# Crystals that contain nitrogen: volume per atom, formation energy and density

This entry holds the volume per atom, formation energy and density of 17 crystals that contain nitrogen, as calculated with rev-vdW-DF2 in VASP 6.6.1. The mean atomic masses were worked out from the formulas alone.

```
crystal    structure  volume per atom (Å³)  formation energy (eV/atom)  mean atomic mass (u)  density (g/cm³)
AlB7N8          Amm2                 9.343                     -1.1788                 13.42            2.385
Al3B5N8           C2                 8.760                     -1.1651                 15.44            2.927
Al2B3N5         Fmm2                10.371                     -1.0939                 15.64            2.505
GaB2N3          Amm2                10.305                     -0.8929                 22.23            3.582
GaBN2           Amm2                11.255                     -0.6154                 27.14            4.004
MoN           P6_3mc                10.027                     -0.6113                 54.98            9.105
InB3N4            Pm                 8.778                     -0.5873                 25.41            4.806
NiH12N6O4       C2/m                 8.077                     -0.4242                  9.51            1.956
In2B3N5         Fmm2                11.535                     -0.3982                 33.21            4.781
B3P2N           Cmcm                13.246                     -0.3187                 18.06            2.265
B3SbN2          P31m                13.776                     -0.2499                 30.37            3.660
B4P3N           Imm2                14.359                     -0.1749                 18.77            2.171
InB3P2N2          Cm                11.294                     -0.1257                 29.65            4.359
Ga3Sb2N         Immm                20.059                      0.0686                 77.78            6.439
GaInBiN         P3m1                23.234                      0.1212                101.88            7.281
InBSbN          Pmm2                18.824                      0.2408                 65.35            5.765
GaP2N3          Cmcm                11.365                      0.2417                 28.95            4.230
```

On the whole, the volume per atom rises with the formation energy: where the formation energy is higher, the volume per atom is mostly larger too. The tendency does not hold for NiH12N6O4 and Al2B3N5. Although NiH12N6O4 has the higher formation energy, -0.4242 eV/atom compared with -1.0939 eV/atom, its volume per atom of 8.077 Å³ is smaller than the 10.371 Å³ of Al2B3N5.

With formation energies of 0.2408 eV/atom and 0.2417 eV/atom, InBSbN and GaP2N3 are close in formation energy, yet the volume per atom is 18.824 Å³ for InBSbN and 11.365 Å³ for GaP2N3. The formation energy is highest for GaP2N3, with 0.2417 eV/atom, and lowest for AlB7N8, with -1.1788 eV/atom.